## Table of maximum gap near the Fermi level and substitution energy for point defects in crystals that contain antimony

For 10 point defects in crystals that contain antimony, the table gives the maximum gap near the Fermi level and substitution energy as we calculate them with PBEsol, using VASP.

```
crystal      crystal structure                                                               defect  max. gap near the Fermi level (eV)  substitution energy (eV)
Cs2AgSbCl6               Fm-3m                                           Te-doped, cell of 30 atoms                               0.864                       2.6
Al6SbAsP4                   Cm                                           Si-doped, cell of 36 atoms                               0.850                       2.0
ScPtSb            half-Heusler                                           Au-doped, cell of 24 atoms                               0.568                       1.9
Al5InSb6                    Pm                                           Sn-doped, cell of 24 atoms                               0.775                       1.0
Al2GaSb3                 I-4m2                                           Ge-doped, cell of 30 atoms                               0.626                       0.7
LuNiSb            half-Heusler                                           Hf-doped, cell of 24 atoms                               0.312                       0.7
Al2GaInSb4                  Cm                                           Cd-doped, cell of 32 atoms                               0.376                       0.5
Sr2Ca2BiSbO               I4mm                                           As-doped, cell of 35 atoms                               0.706                      −0.5
GeBiSbTe4                    –                                    Hf-doped, sheet, cell of 28 atoms                               0.340                      −0.9
RbMnSb                  P4/nmm  Mg-doped, −1.5% biaxial strain in the (001) plane, cell of 24 atoms                               0.480                      −0.9
```

Crystals with a larger maximum gap near the Fermi level mostly have a higher substitution energy as well. The tendency does not hold for Mg-doped RbMnSb and Hf-doped LuNiSb. Although Mg-doped RbMnSb has the larger maximum gap near the Fermi level of the two, 0.480 eV against 0.312 eV, its substitution energy of −0.9 eV is lower than the 0.7 eV of Hf-doped LuNiSb.

All defects here are neutral. Their energies assume that atoms are exchanged with the pure elements.